For 8 crystals of space group I4/mmm that contain ruthenium, the table gives the density, density of states near the Fermi level and elastic constant C12 as r2SCAN calculations in the unnamed code yield them. Unlike the other columns, the mean atomic mass needs no calculation, since the formula fixes it.

```
crystal	density (g/cm³)	mean atomic mass (u)	DOS within 0.2 eV of the Fermi level (states/eV per atom)	C12 (GPa)
Ta2CuRu	14.4	132	0.665	230.8
Ru8W	13.3	110	1.080	131.3
Ru2Ge3	9.6	84	0.376	147.2
Nb2CuRu	9.6	88	0.720	214.0
Ti3Ru2	7.8	69	0.460	92.4
Zr3RuN4	7.7	54	0.415	136.6
Al4Co2RhRu	7.3	54	0.240	104.7
Al4Co2CuRu	6.7	49	0.303	94.3
```

Ti3Ru2 has the lowest elastic constant C12 of the set and Ta2CuRu the highest, with 92.4 GPa and 230.8 GPa. On the whole, the elastic constant C12 grows with the density: where the density is higher, the elastic constant C12 is mostly higher too. Compare Ti3Ru2 with Al4Co2RhRu: the density of Ti3Ru2, 7.8 g/cm³, exceeds that of Al4Co2RhRu, 7.3 g/cm³, yet the elastic constant C12 of Ti3Ru2, 92.4 GPa, is lower than the 104.7 GPa of Al4Co2RhRu. A mean elastic constant C12 of 179.7 GPa characterizes the 3 crystals that contain copper, while the remaining crystals average 122.4 GPa.